Volume per atom and elastic constant C44 of crystals that contain vanadium from calculation

Below are 15 crystals that contain vanadium. For each one, unnamed-code calculations at the PBEsol level give the volume per atom and elastic constant C44 shown.

```
crystal,structure,volume per atom (Å³),C44 (GPa)
ZrTiVC2,R3m,12.23,32.46
VPtSi,half-Heusler,15.27,35.61
V7Ru,I4/mmm,12.88,42.01
V8Au,I4/mmm,13.36,68.84
V2CrFe,Heusler,11.55,84.40
V2FeMo,Heusler,12.62,91.23
VMo3,Fm-3m,14.70,91.40
TiV2C2,R-3m,10.35,113.57
Ba2VMnO6,P4/mmm,11.83,131.15
VPt3,Cu3Au type,14.48,155.03
VW3N4,P-6m2,9.66,163.92
VMo3N4,P-6m2,9.52,167.51
TaNbV2C4,P4/mmm,10.01,176.83
Ti2Ta2VC5,R-3m,10.10,236.51
Ta2VC3,P-3m1,10.25,252.98
```

The elastic constant C44 is highest for Ta2VC3, at 252.98 GPa, and lowest for ZrTiVC2, at 32.46 GPa. The volume per atom and the elastic constant C44 mostly move in opposite directions: where the volume per atom is larger, the elastic constant C44 is usually lower. VMo3 does not fit this tendency: its volume per atom is larger than that of ZrTiVC2 (14.70 Å³ against 12.23 Å³), yet its elastic constant C44 is higher, 91.40 GPa against 32.46 GPa. Compare VPt3 and V2CrFe as well. Of the two, VPt3 shows the larger volume per atom, 14.48 Å³ against 11.55 Å³, and still its elastic constant C44 of 155.03 GPa is higher than the 84.40 GPa of V2CrFe. With volumes per atom of 10.35 Å³ and 10.25 Å³, TiV2C2 and Ta2VC3 are close in volume per atom, yet their elastic constants C44 (113.57 GPa against 252.98 GPa) are clearly apart. Split the table into the 3 crystals that contain tantalum and the rest. The mean elastic constant C44 is 222.11 GPa in the first group and 98.09 GPa in the second. Not every crystal here is known to exist. Calculations of this kind do not show which ones can be made.